### Calculated band gaps of crystals of space group Cm

Calculations with PW91 in GPAW 26.7.0 gave the band gaps of 14 crystals of space group Cm. These values are collected in the table. The geometries were not relaxed in these runs. They had been relaxed with r2SCAN before. Unlike the other columns, the mean atomic mass is fixed by the formula. It was not calculated.

| crystal | mean atomic mass (u) | band gap (eV) |
|---|---|---|
| ZrSi2SnSO7 | 34 | 1.821 |
| CaMg2CdSe4 | 65 | 1.932 |
| AlIn3N4 | 53 | 0.396 |
| Hg4TeSeS2 | 134 | 0.000 |
| GeSnTe2 | 112 | 0.473 |
| Si8Ge3C5 | 31 | 0.000 |
| Mg4TeSeS2 | 46 | 1.980 |
| Si9C | 26 | 0.000 |
| AlGa3In2Sb5As | 96 | 0.000 |
| MgGeO3 | 29 | 0.417 |
| Si2Sn2SO7 | 36 | 1.007 |
| AlGa3In2Sb3As3 | 88 | 0.000 |
| AlGa3In2Sb2As4 | 84 | 0.000 |
| Zn4Cd2Te3S3 | 80 | 0.544 |

The mean atomic mass and the band gap are not clearly related here. Averaged over the 3 crystals that contain magnesium, the band gap is 1.443 eV. Averaged over the others, it is 0.386 eV. Band gaps calculated with PW91 are usually smaller than measured ones. Not every crystal here is known to be makeable. Some exist only on paper. Calculations like these cannot settle that.